Results for point defects in crystals that contain silicon: change in volume per atom and distance to the site's neighbours

Here you'll find 8 point defects in crystals that contain silicon. For each, the change in volume per atom and distance to the site's neighbours were calculated with PBEsol in the unnamed plane-wave code.

| crystal | crystal structure | defect | change in volume (%) | mean distance to neighbours (Å) |
|---|---|---|---|---|
| SiC | zinc blende | 3.7% V | 0.5 | 1.9427 |
| Si3Ge6Sn | Cm | B-doped, cell of 30 atoms | −3.1 | 2.0978 |
| ZrNi2Si2 | I4/mmm | 10% Ga | 0.8 | 2.3279 |
| CoNi3Si2Ge2 | Pm | 12.5% Ga | −0.1 | 2.3980 |
| Si9Ge | R3m | 2.78% As | 0.0 | 2.4303 |
| Pt2Si | P-62m | 16.7% Ge | 1.3 | 2.5572 |
| Si3Ge | Cm | Sb-doped, cell of 24 atoms | 2.0 | 2.5811 |
| Ti2SiGe | P2_1/m | Zr-doped, cell of 32 atoms | 1.3 | 2.6831 |

Among these, Zr-doped Ti2SiGe has the largest distance to the site's neighbours (2.6831 Å) and SiC with 3.7% V has the smallest distance to the site's neighbours (1.9427 Å). There is a general tendency here: the distance to the site's neighbours is mostly larger where the change in volume per atom is larger.

SiC with 3.7% V doesn't follow this tendency: its change in volume per atom is larger than that of CoNi3Si2Ge2 with 12.5% Ga (0.5 % against −0.1 %), yet its distance to the site's neighbours is smaller (1.9427 Å against 2.3980 Å). A further case is ZrNi2Si2 with 10% Ga compared with Si9Ge with 2.78% As. With 0.8 % against 0.0 %, the change in volume per atom of ZrNi2Si2 with 10% Ga is larger, yet its distance to the site's neighbours is smaller: 2.3279 Å for ZrNi2Si2 with 10% Ga and 2.4303 Å for Si9Ge with 2.78% As.